Point defects in crystals that contain oxygen: defect formation energy and gap between filled and empty levels

Calculated with PBEsol in Quantum ESPRESSO 7.5: defect formation energy and gap between filled and empty levels of 8 point defects in crystals that contain oxygen.

| crystal | crystal structure | defect | defect formation energy (eV) | gap between filled and empty levels (eV) |
|---|---|---|---|---|
| Al3GaO6 | R3 | Al-on-Ga antisite, cell of 40 atoms | -2.9 | 4.9 |
| YScO3 | C2/m | Y-on-Sc antisite, cell of 30 atoms | 0.1 | 3.9 |
| SiGeSn2O8 | C2 | Ge interstitial, cell of 25 atoms | 0.7 | 1.5 |
| GeSnO4 | Cmmm | Sn-on-Ge antisite, cell of 24 atoms | 0.1 | 1.3 |
| K2TaNbO6 | Amm2 | O vacancy (site 4 of 5), cell of 29 atoms | 5.4 | 0.0 |
| Zn4SiGeO8 | I-4 | Cu interstitial, cell of 29 atoms | 3.5 | 0.0 |
| Li3Al2GaO6 | C2/m | Li vacancy (site 1 of 2), cell of 35 atoms | 5.0 | 0.0 |
| Mg4ZnO5 | R-3m | Zn vacancy, cell of 39 atoms | 5.5 | 0.0 |

Sorting by defect formation energy brings out an inverse trend. A higher defect formation energy generally means a smaller gap between filled and empty levels. Against the trend, the Ge interstitial in SiGeSn2O8 has a higher defect formation energy than the Sn-on-Ge antisite in GeSnO4, 0.7 eV against 0.1 eV, and a gap between filled and empty levels that is larger, 1.5 eV against 1.3 eV. All defects here are neutral, and atoms are exchanged with the pure elements.